### Formation energies in crystals of space group P-6m2

Calculations with PBE+D3(BJ) in GPAW gave the formation energies of 12 crystals of space group P-6m2. The table shows the results. The column for mean atomic mass does not come from the calculations. It is taken from the formula.

```
crystal,mean atomic mass (u),formation energy (eV/atom)
W3MoO8,65,-1.9036
NbW3S8,75,-1.0095
NbMoSeS3,61,-0.9888
HfW3Se4S4,98,-0.8533
W3MoSe4S4,91,-0.7657
Mo3SnS8,55,-0.7445
MoPF,49,-0.5871
MoAsF,63,-0.5619
MoSbF,79,-0.3947
HgSnSe2,119,-0.1038
AlIn7P8,67,0.2621
B5SbN6,22,0.6330
```

The lowest formation energy belongs to W3MoO8 (-1.9036 eV/atom). The highest belongs to B5SbN6 (0.6330 eV/atom). In this set, the formation energy does not follow the mean atomic mass in any clear way.

The series MoPF -0.5871 eV/atom, MoAsF -0.5619 eV/atom, MoSbF -0.3947 eV/atom changes one element down a group. Its formation energy goes up at each step. The mean formation energy is -1.1330 eV/atom for the 4 crystals that contain tungsten. It is -0.3107 eV/atom for the remaining ones.

Whether every crystal here can be made is not shown by these calculations. Some have only been described on paper.